Here are 8 crystals that contain lutetium with their lattice thermal conductivity at 300 K and maximum zone-centre phonon frequency without LO shift. None of these numbers were measured. They come from PBEsol calculations run in VASP 6.6.1.

| crystal | structure | lattice thermal conductivity at 300 K (W/(m K)) | max. phonon at Γ, no LO shift (cm⁻¹) |
|---|---|---|---|
| Lu2InN3 | P-3m1 | 14.3 | 578.97 |
| LaLuO3 | P-6m2 | 11.2 | 624.88 |
| Lu2Si2O7 | C2/m | 9.1 | 1088.19 |
| LuBO3 | R-3c | 7.8 | 1229.67 |
| LuBi2BrO4 | P4/mmm | 6.3 | 536.87 |
| LuBi2ClO4 | P4/mmm | 6.0 | 541.91 |
| LuBi2IO4 | P4/mmm | 4.9 | 527.43 |
| RbLuTe2 | R-3m | 2.2 | 145.08 |

LuBO3 has the highest maximum zone-centre phonon frequency without LO shift in the table, at 1229.67 cm⁻¹. RbLuTe2 has the lowest, at 145.08 cm⁻¹. In most cases, the crystal with the higher maximum zone-centre phonon frequency without LO shift also has the higher lattice thermal conductivity at 300 K. LuBO3 and Lu2InN3 go against the trend. The maximum zone-centre phonon frequency without LO shift is 1229.67 cm⁻¹ for LuBO3 and 578.97 cm⁻¹ for Lu2InN3. But the lattice thermal conductivity at 300 K is 7.8 W/(m K) for LuBO3 and 14.3 W/(m K) for Lu2InN3, so it is lower for LuBO3. Look at LuBi2ClO4 541.91 cm⁻¹, LuBi2BrO4 536.87 cm⁻¹, LuBi2IO4 527.43 cm⁻¹. Only one element changes, down a single group, and the maximum zone-centre phonon frequency without LO shift goes down every time.